For 11 crystals of three elements, the net spin moment per atom and density of states near the Fermi level were calculated with optB88-vdW, using SIESTA. The results are gathered in the table below. The crystal structures were relaxed beforehand with PBE, a different method from the one used for these values.

| crystal | structure | net moment per atom (μB) | DOS within 0.2 eV of the Fermi level (states/eV per atom) |
|---|---|---|---|
| Cr2GaCo | Heusler | 1.452 | 1.15 |
| FeCo3Ni4 | P2/m | 1.237 | 1.12 |
| Cr2AsP | P-6m2 | 1.130 | 0.63 |
| Co3Ni4Cu | P2/m | 0.908 | 1.28 |
| AlCo2Ag | P-6m2 | 0.419 | 1.24 |
| Lu2Al3Fe | R-3m | 0.316 | 0.80 |
| TiCo2Ag | P-6m2 | 0.218 | 0.86 |
| HfVO4 | I-4m2 | 0.167 | 0.58 |
| CoRu3Si4 | Pm | 0.050 | 0.63 |
| Al2CoRh | P4/mmm | 0.043 | 0.38 |
| Cs2CuF4 | I4/mmm | 0.000 | 0.55 |

Crystals with a higher density of states near the Fermi level tend to have a larger net spin moment per atom as well. We should not read too much into this tendency. For TiCo2Ag the density of states near the Fermi level is 0.86 states/eV per atom and for Cr2AsP it is 0.63 states/eV per atom, so TiCo2Ag has the higher density of states near the Fermi level. Its net spin moment per atom, however, is smaller, at 0.218 μB against 1.130 μB. The net spin moment per atom ranges from 0.000 μB for Cs2CuF4 to 1.452 μB for Cr2GaCo.